Crystals of space group I4_1/a and their calculated minimum direct gaps

Gathered in the table are 7 crystals of space group I4_1/a, together with their minimum direct gaps as calculated with VASP 6.6.1 using PBE. The structures had been optimised beforehand with PBEsol, a different method from that of the present calculations. Only the mean atomic mass is independent of the calculations, being determined by the formula alone.

```json
[
  {"crystal": "LaNbO4", "minimum direct gap (eV)": 4.3, "mean atomic mass (u)": 49.30},
  {"crystal": "Li2Si2O5", "minimum direct gap (eV)": 4.3, "mean atomic mass (u)": 16.67},
  {"crystal": "ZrHfO4", "minimum direct gap (eV)": 4.3, "mean atomic mass (u)": 55.62},
  {"crystal": "K2Si2O5", "minimum direct gap (eV)": 4.5, "mean atomic mass (u)": 23.82},
  {"crystal": "Na2Si2O5", "minimum direct gap (eV)": 4.2, "mean atomic mass (u)": 20.24},
  {"crystal": "ZrSiO4", "minimum direct gap (eV)": 4.4, "mean atomic mass (u)": 30.55},
  {"crystal": "ZrGeO4", "minimum direct gap (eV)": 4.1, "mean atomic mass (u)": 37.98}
]
```

- ZrGeO4 has the smallest minimum direct gap in the table, 4.1 eV, whereas that of K2Si2O5, 4.5 eV, is the largest.
- The minimum direct gaps do not follow the mean atomic masses in any recognisable way across these crystals.
- No monotonic trend in the minimum direct gap appears along Li2Si2O5 4.3 eV, Na2Si2O5 4.2 eV, K2Si2O5 4.5 eV, a series in which only one element moves down its group.
- Averaged over the 4 crystals that contain silicon, the minimum direct gap is 4.3 eV, while the other crystals average 4.2 eV.